For 15 crystals of space group Cmmm I computed the longitudinal speed of sound, density and transverse speed of sound with PET-OMAD-S in UPET, and the results are collected in the table below. Whether all of these crystals can actually be made is not something these calculations can answer, and some have so far existed only on paper.

```
crystal    longitudinal speed of sound (km/s)  density (g/cm³)  transverse speed of sound (km/s)
WMo                                       5.3            14.96                              2.67
ReWO6                                     7.1             6.55                              4.14
Ti4Al3Si                                  7.1             4.09                              3.98
Si2GeSnO8                                 8.8             5.61                              5.05
NbAl                                      6.0             6.06                              3.09
SrCaPd4P4                                 5.3             6.73                              2.80
W2MoS3O6                                  6.7             4.99                              3.86
BaNaAl8                                   5.4             2.83                              2.98
SrCaRu4P4                                 5.1             6.52                              3.14
TaSi                                      5.0            11.28                              2.48
TaWO4                                     6.5            10.48                              3.40
Ti4Al3In                                  6.3             4.89                              3.57
BaSrFe4P4                                 5.4             5.73                              3.18
W2MoS8O                                   5.8             3.94                              3.15
NbMo                                      5.4             9.61                              2.47
```

On the whole, a higher longitudinal speed of sound goes along with a higher transverse speed of sound in this set. This does not hold for NbMo and SrCaRu4P4: the longitudinal speed of sound of NbMo is higher (5.4 km/s compared with 5.1 km/s), but its transverse speed of sound is lower, 2.47 km/s against 3.14 km/s.